Comparing density of states near the Fermi level and lattice parameter c in crystals of the WC type

The table below lists the density of states near the Fermi level and lattice parameter c of 12 crystals of the WC type. All values were calculated with PW91 in GPAW 26.7.0.

```json
[
  {"crystal": "TaN", "DOS within 0.2 eV of the Fermi level (states/eV per atom)": 0.0, "c (Å)": 2.8974},
  {"crystal": "NbN", "DOS within 0.2 eV of the Fermi level (states/eV per atom)": 0.1, "c (Å)": 2.8746},
  {"crystal": "ZnCd", "DOS within 0.2 eV of the Fermi level (states/eV per atom)": 0.3, "c (Å)": 5.2526},
  {"crystal": "MgCd", "DOS within 0.2 eV of the Fermi level (states/eV per atom)": 0.3, "c (Å)": 4.7494},
  {"crystal": "CrC", "DOS within 0.2 eV of the Fermi level (states/eV per atom)": 0.3, "c (Å)": 2.6209},
  {"crystal": "GaP", "DOS within 0.2 eV of the Fermi level (states/eV per atom)": 0.4, "c (Å)": 3.1249},
  {"crystal": "CuPt", "DOS within 0.2 eV of the Fermi level (states/eV per atom)": 0.4, "c (Å)": 4.3589},
  {"crystal": "InCd", "DOS within 0.2 eV of the Fermi level (states/eV per atom)": 0.4, "c (Å)": 5.4842},
  {"crystal": "WN", "DOS within 0.2 eV of the Fermi level (states/eV per atom)": 0.5, "c (Å)": 2.8982},
  {"crystal": "MoN", "DOS within 0.2 eV of the Fermi level (states/eV per atom)": 0.6, "c (Å)": 2.8466},
  {"crystal": "CoCu", "DOS within 0.2 eV of the Fermi level (states/eV per atom)": 1.0, "c (Å)": 4.2625},
  {"crystal": "CuRh", "DOS within 0.2 eV of the Fermi level (states/eV per atom)": 1.4, "c (Å)": 4.3393}
]
```

If we compare the density of states near the Fermi level with the lattice parameter c, no clear pattern appears. Knowing one of them here does not tell us much about the other. Among these crystals, the density of states near the Fermi level is highest for CuRh, where it reaches 1.4 states/eV per atom. It is lowest for TaN, at 0.0 states/eV per atom. We can split the table into two groups. The 3 crystals that contain copper have an average density of states near the Fermi level of 0.9 states/eV per atom, and the other crystals average 0.3 states/eV per atom.